The minimum direct gap and electron affinity of films with (10-10) faces

The following table gives the minimum direct gap and electron affinity of 8 films with (10-10) faces. Every value in it was calculated with SCAN in VASP. Before these calculations, the structures had been relaxed with another method, namely PBE.

```json
[
  {"crystal": "HgSe(10-10)", "crystal structure": "P3_221", "film": "12.4 Å", "minimum direct gap (eV)": 1.6, "electron affinity (eV)": 4.43},
  {"crystal": "CdSe(10-10)", "crystal structure": "–", "film": "8 Å, Se at the surface", "minimum direct gap (eV)": 1.6, "electron affinity (eV)": 4.35},
  {"crystal": "Pb4SeS3(10-10)", "crystal structure": "R-3m", "film": "6.2 Å", "minimum direct gap (eV)": 0.5, "electron affinity (eV)": 4.33},
  {"crystal": "Cd6Te5Se(10-10)", "crystal structure": "P31m", "film": "20.8 Å", "minimum direct gap (eV)": 1.2, "electron affinity (eV)": 4.33},
  {"crystal": "InP(10-10)", "crystal structure": "wurtzite", "film": "14.6 Å", "minimum direct gap (eV)": 1.1, "electron affinity (eV)": 4.25},
  {"crystal": "CdTe(10-10)", "crystal structure": "–", "film": "12 Å, Te at the surface", "minimum direct gap (eV)": 1.4, "electron affinity (eV)": 4.10},
  {"crystal": "LiZnSb(10-10)", "crystal structure": "P6_3mc", "film": "7.7 Å", "minimum direct gap (eV)": 0.7, "electron affinity (eV)": 3.83},
  {"crystal": "AlN(10-10)", "crystal structure": "wurtzite", "film": "10.8 Å", "minimum direct gap (eV)": 3.1, "electron affinity (eV)": 2.81}
]
```

Here electron affinity and minimum direct gap do not follow each other in any obvious way.